Using PBEsol calculations run in ABINIT, the formation energies were determined for 12 crystals that contain oxygen. The results are shown below. The mean atomic mass given in the table is not a calculated result but follows directly from the chemical formula.

| crystal | structure | formation energy (eV/atom) | mean atomic mass (u) |
|---|---|---|---|
| LiInO2 | P4/mmm | -1.3978 | 38 |
| Rb3GaO3 | C2/m | -1.5946 | 53 |
| In2O3 | R-3c | -1.6065 | 56 |
| K3GaO3 | C2/m | -1.6449 | 34 |
| GaHO2 | Pnnm | -1.6501 | 26 |
| GeO2 | I4_1/amd | -1.6686 | 35 |
| VZn2AsO7 | C2/m | -1.7135 | 34 |
| SrSnO3 | R-3c | -2.2920 | 51 |
| CdTiO3 | Pnma | -2.3268 | 42 |
| HfTiPb2O6 | Fm-3m | -2.4766 | 74 |
| HfSnO3 | I4/m | -2.5354 | 69 |
| Al2O3 | R-3c | -3.1211 | 20 |

The formation energy ranges from -3.1211 eV/atom for Al2O3 to -1.3978 eV/atom for LiInO2. Within this set, the formation energy of a crystal gives little indication of its mean atomic mass. For the 3 crystals that contain gallium, the formation energy averages -1.6299 eV/atom. The remaining entries average -2.1265 eV/atom.